Below are the volume per atom and density of 7 crystals of two elements. The values come from rigid-ion Morse calculations done in LAMMPS, not from measurement. Unlike the other columns, the mean atomic mass is simply worked out from the formula.

| crystal | structure | volume per atom (Å³) | density (g/cm³) | mean atomic mass (u) |
|---|---|---|---|---|
| TiO2 | fluorite | 9.950 | 4.443 | 27 |
| Sc2O3 | Ia-3 | 12.037 | 3.805 | 28 |
| GeO2 | Pbca | 9.690 | 5.977 | 35 |
| GeO2 | Pccn | 16.944 | 3.418 | 35 |
| GeO2 | P4_2/mnm | 9.404 | 6.159 | 35 |
| MnO | rock salt | 10.942 | 5.383 | 35 |
| SnO2 | P6_222 | 24.033 | 3.471 | 50 |

Of all entries, SnO2 has the largest volume per atom (24.033 Å³), while GeO2 (P4_2/mnm) has the smallest (9.404 Å³). In most cases, the crystal with the larger volume per atom has the lower density. An example that does not fit is MnO, whose volume per atom (10.942 Å³) is larger than that of TiO2 (9.950 Å³), although its density (5.383 g/cm³) is higher than that of TiO2 (4.443 g/cm³). MnO is denser than TiO2 even though it has the larger volume per atom. The reason is that its atoms are heavier on average, 35 u against 27 u, and density is the mean atomic mass divided by the volume per atom.